Table of surface energy and minimum direct gap for films with (11-20) faces

Listed below are 11 films with (11-20) faces with their surface energy and minimum direct gap, all calculated in VASP with PBE.

```
crystal,crystal structure,film,surface energy (J/m²),minimum direct gap (eV)
Mg2BeCd2Te5(11-20),R3m,4.5 Å,0.172,2.46
BaPbSeS(11-20),R3m,4.5 Å,0.281,2.42
La2SO2(11-20),P-3m1,6.1 Å,0.880,2.32
Ga2BiP(11-20),R3m,4.2 Å,0.240,1.45
MgHgTeSe(11-20),R3m,9.0 Å,0.196,1.40
Ga3AlN4(11-20),P3m1,4.8 Å,1.852,1.33
Zn2Hg2SeS3(11-20),P3m1,10.2 Å,0.172,1.18
Cs2PdC2(11-20),P-3m1,5.8 Å,0.138,1.15
CdHgS2(11-20),R3m,10.5 Å,0.259,0.97
GaBPN(11-20),R3m,4.8 Å,1.275,0.47
Cd2SeS(11-20),R-3m,8.0 Å,0.419,0.27
```

Sorting the table by minimum direct gap leaves the surface energy without a clear pattern. A mean surface energy of 1.122 J/m² holds for the 3 crystals that contain gallium, and one of 0.315 J/m² for the others. Of the crystals listed, Ga3AlN4(11-20) has the highest surface energy, at 1.852 J/m², and Cs2PdC2(11-20) the lowest, at 0.138 J/m².